# Distance to the site's neighbours and change in volume per atom of point defects in crystals that contain germanium

Here are 11 point defects in crystals that contain germanium together with their distance to the site's neighbours and change in volume per atom. These values are calculated, not measured: the method is PBEsol, and the program is GPAW 26.7.0.

| crystal | crystal structure | defect | mean distance to neighbours (Å) | change in volume (%) |
|---|---|---|---|---|
| Si2GeSn | Pmm2 | 25% B, +1.5% biaxial strain in the (001) plane | 2.1441 | -5.704 |
| Pt2Ir2Si3Ge | Pm | 8.33% As | 2.6215 | 0.696 |
| Si7Ge3 | Imm2 | 2.86% As | 2.4627 | 0.007 |
| Ge4SnTe3Se2 | Cm | As-doped, cell of 30 atoms | 2.7391 | -1.422 |
| Pt2SiGe | P2_1/m | 25% Zn | 2.7139 | 0.589 |
| SiGe11 | Cm | Al-doped, cell of 24 atoms | 2.4577 | 0.363 |
| Si5Ge2C3 | Cm | P-doped, cell of 30 atoms | 1.8372 | 1.135 |
| Co4Si3Ge | R3 | Zn-doped, cell of 32 atoms | 2.5958 | 1.741 |
| Si2Ge | Pm | Sb-doped, cell of 24 atoms | 2.5881 | 1.933 |
| Ge3Sn | R3m | As-doped, cell of 28 atoms | 2.6126 | 0.803 |
| Pd3Pt3Si2Ge | Amm2 | 11.1% Cd | 2.8230 | 1.187 |

The largest distance to the site's neighbours in the table belongs to Pd3Pt3Si2Ge with 11.1% Cd (2.8230 Å). The smallest belongs to P-doped Si5Ge2C3 (1.8372 Å). In this set of crystals, knowing the distance to the site's neighbours tells us little about the change in volume per atom.